Calculations with PBEsol in the unnamed plane-wave code supplied the surface energy, work function and density of states near the Fermi level for the 11 films that contain thorium listed here.

| crystal | crystal structure | film | surface energy (J/m²) | work function (eV) | DOS within 0.2 eV of the Fermi level (states/eV per atom) |
|---|---|---|---|---|---|
| ThNi(100) | Pnma | 13.9 Å | 1.7 | 2.798 | 0.96 |
| Th2Cu(101) | I4/mcm | 8.9 Å | 1.4 | 3.280 | 1.36 |
| ThRh2(10-10) | P6_3/mmc | 16.2 Å | 1.8 | 3.448 | 0.57 |
| ThSb(001) | rock salt | 12.6 Å | 0.7 | 3.605 | 0.80 |
| ThPd2H2(11-20) | P6/mmm | 9.2 Å | 1.3 | 3.953 | 0.46 |
| ThAg2(11-20) | P6/mmm | 4.8 Å | 1.4 | 4.026 | 1.17 |
| ThNi2P2(100) | P4/nmm | 4.1 Å | 1.4 | 4.077 | 0.47 |
| ThCu2Ge2(100) | I4/mmm | 8.3 Å | 1.6 | 4.119 | 0.50 |
| ThAl2(11-20) | P6/mmm | 6.6 Å | 1.6 | 4.122 | 0.96 |
| ThCo2Sn2(100) | P4/nmm | 6.6 Å | 1.5 | 4.154 | 1.09 |
| ThB6(311) | Pm-3m | 6.2 Å | 2.4 | 4.373 | 0.31 |

The surface energy does not appear to follow the work function in any recognisable way here. Of all the entries, ThB6(311) shows the highest surface energy and ThSb(001) the lowest: 2.4 J/m² against 0.7 J/m².